### Screening of point defects in crystals that contain niobium: change in volume per atom, density of states near the Fermi level and distance to the site's neighbours

This table reports calculated change in volume per atom, density of states near the Fermi level and distance to the site's neighbours for 8 point defects in crystals that contain niobium. All values come from PBEsol calculations performed in the unnamed code.

| crystal | crystal structure | defect | change in volume (%) | DOS within 0.4 eV of the Fermi level (states/eV per atom) | mean distance to neighbours (Å) |
|---|---|---|---|---|---|
| Nb | bcc | Sb-doped, cell of 54 atoms | 0.256 | 1.3 | 2.90 |
| Ta2NbW5 | P2/m | 12.5% Hf | 0.431 | 0.6 | 2.81 |
| Nb3Te | Pm-3n | 6.25% Se | −0.549 | 0.5 | 2.88 |
| NbIr3 | Cu3Au type | 8.33% Co | −1.466 | 0.5 | 2.70 |
| Nb2C | CdI2 type | Bi-doped, cell of 27 atoms | 1.796 | 0.4 | 2.54 |
| Ta2Nb4C3 | Cm | Mo-doped, cell of 27 atoms | −0.667 | 0.4 | 2.14 |
| TaNb3Al12 | P2/m | Ni-doped, cell of 32 atoms | −0.588 | 0.4 | 2.77 |
| NbN | WC type | Lu-doped, cell of 36 atoms | 0.864 | 0.3 | 2.29 |

Crystals with a larger distance to the site's neighbours tend to have a higher density of states near the Fermi level as well, although the trend is not without exceptions. One departure from the trend concerns Nb3Te with 6.25% Se and Ta2NbW5 with 12.5% Hf. With 2.88 Å against 2.81 Å, Nb3Te with 6.25% Se has the larger distance to the site's neighbours, but its density of states near the Fermi level (0.5 states/eV per atom) is lower than that of Ta2NbW5 with 12.5% Hf (0.6 states/eV per atom).

Of all entries, Sb-doped Nb has the largest distance to the site's neighbours and Mo-doped Ta2Nb4C3 the smallest distance to the site's neighbours, at 2.90 Å and 2.14 Å respectively. For Sb-doped Nb the distance to the site's neighbours is 2.90 Å, for Nb3Te with 6.25% Se it is 2.88 Å, practically the same. Their density of states near the Fermi level, however, is 1.3 states/eV per atom and 0.5 states/eV per atom respectively.